The elastic constant C12, Poisson's ratio and mean nearest-neighbour distance shown here for 11 crystals of space group F-43m that contain cadmium were obtained by calculation, with PET-OMAD-S as the method and UPET as the program.

| crystal | C12 (GPa) | Poisson's ratio | mean nearest-neighbour distance (Å) |
|---|---|---|---|
| LiGaCdPt | 100.66 | 0.4035 | 2.72 |
| Li2CdIr | 85.70 | 0.4140 | 2.69 |
| MgAl4CdS8 | 72.55 | 0.3380 | 2.42 |
| LiMgCdPd | 66.23 | 0.3463 | 2.78 |
| MgIn4CdS8 | 59.90 | 0.3534 | 2.53 |
| MgIn4CdSe8 | 50.77 | 0.4099 | 2.65 |
| MgIn4CdTe8 | 38.68 | 0.3732 | 2.85 |
| Li2InCd | 36.41 | 0.2809 | 2.88 |
| Li2TlCd | 35.07 | 0.3116 | 2.92 |
| Li2MgCd | 28.73 | 0.2988 | 2.89 |
| Li2CdAg | 19.40 | 0.3841 | 2.80 |

As a rule, though not a strict one, the crystals with a larger mean nearest-neighbour distance are those with a lower elastic constant C12. LiGaCdPt does not fit this tendency: its mean nearest-neighbour distance is larger than that of MgIn4CdS8 (2.72 Å against 2.53 Å), yet its elastic constant C12 is higher (100.66 GPa against 59.90 GPa).